The table lists the elastic constant C11, elastic constant C33 and maximum zone-centre phonon frequency without LO shift of 12 crystals of space group P-3m1. All values were calculated with SevenNet-l3i5 in SevenNet.

| crystal | C11 (GPa) | C33 (GPa) | max. phonon at Γ, no LO shift (cm⁻¹) |
|---|---|---|---|
| AlInCu2O4 | 188.17 | 448 | 741 |
| Sr3HfNb2O9 | 254.48 | 234 | 771 |
| LuScAl2O6 | 284.37 | 275 | 745 |
| Ce2SnO6 | 255.23 | 226 | 493 |
| Hf8Al4CN3 | 214.71 | 242 | 532 |
| LaZn2Al2 | 78.88 | 85 | 253 |
| AlGaIn2O4 | 217.86 | 421 | 641 |
| ScAl2InO6 | 288.32 | 292 | 737 |
| Ti3Al2Mo3C4 | 280.33 | 302 | 658 |
| KTlBr2 | 21.31 | 26 | 110 |
| AlInCu2S4 | 76.39 | 251 | 429 |
| AlInCu2Se4 | 59.13 | 184 | 325 |

Most crystals with a higher elastic constant C11 also have a higher maximum zone-centre phonon frequency without LO shift. The rule is not strict. Ce2SnO6 and AlInCu2O4 go against this tendency. The elastic constant C11 of Ce2SnO6 is higher, 255.23 GPa against 188.17 GPa. Yet its maximum zone-centre phonon frequency without LO shift is lower, 493 cm⁻¹ against 741 cm⁻¹. The same holds for ScAl2InO6 and Sr3HfNb2O9. The elastic constant C11 of ScAl2InO6 is 288.32 GPa, and that of Sr3HfNb2O9 is 254.48 GPa. So ScAl2InO6 has the higher elastic constant C11. But the maximum zone-centre phonon frequency without LO shift of ScAl2InO6 is lower, with 737 cm⁻¹ against 771 cm⁻¹. Compare Sr3HfNb2O9 with Ce2SnO6. Their values of elastic constant C11 are close, at 254.48 GPa and 255.23 GPa. Their values of maximum zone-centre phonon frequency without LO shift are not: 771 cm⁻¹ and 493 cm⁻¹.